Listed are 11 crystals that contain tin with their formation energy, mean nearest-neighbour distance and density, as calculated with LDA in SIESTA 5.4.2. The mean atomic mass is not a calculated result but follows from the chemical formula. With LDA, volumes usually come out slightly too small and densities correspondingly slightly too high.

| crystal | mean atomic mass (u) | formation energy (eV/atom) | mean nearest-neighbour distance (Å) | density (g/cm³) |
|---|---|---|---|---|
| SiSn5C6 (P31m) | 57.81 | 0.68 | 2.05 | 6.500 |
| TiSnPbC (P3m1) | 96.45 | 0.42 | 2.33 | 7.787 |
| Si3Ge2Sn2C3 (R3m) | 50.30 | 0.35 | 2.10 | 5.180 |
| Si8Ge2SnC (C2) | 41.72 | 0.17 | 2.21 | 3.600 |
| GeSn (Imm2) | 95.67 | 0.06 | 2.61 | 5.601 |
| NiAuPdSn (P3m1) | 120.20 | 0.04 | 2.48 | 11.634 |
| GeSnCO (P3m1) | 54.84 | −0.17 | 2.02 | 6.504 |
| Sn2TeSe3 (P-3m1) | 100.32 | −0.29 | 2.80 | 6.345 |
| GeSnSe2 (P4/mmm) | 87.32 | −0.34 | 2.89 | 6.016 |
| CaLi2SnO4 (P-3m1) | 29.58 | −2.30 | 2.08 | 3.907 |
| Sr2TiSnO6 (I4/m) | 43.78 | −3.17 | 2.07 | 5.928 |

Of the crystals listed, SiSn5C6 has the highest formation energy (0.68 eV/atom) and Sr2TiSnO6 the lowest formation energy (−3.17 eV/atom). No consistent connection between mean atomic mass and formation energy appears in the table. The formation energy averages −1.88 eV/atom among the 3 crystals that contain oxygen and 0.14 eV/atom among the rest.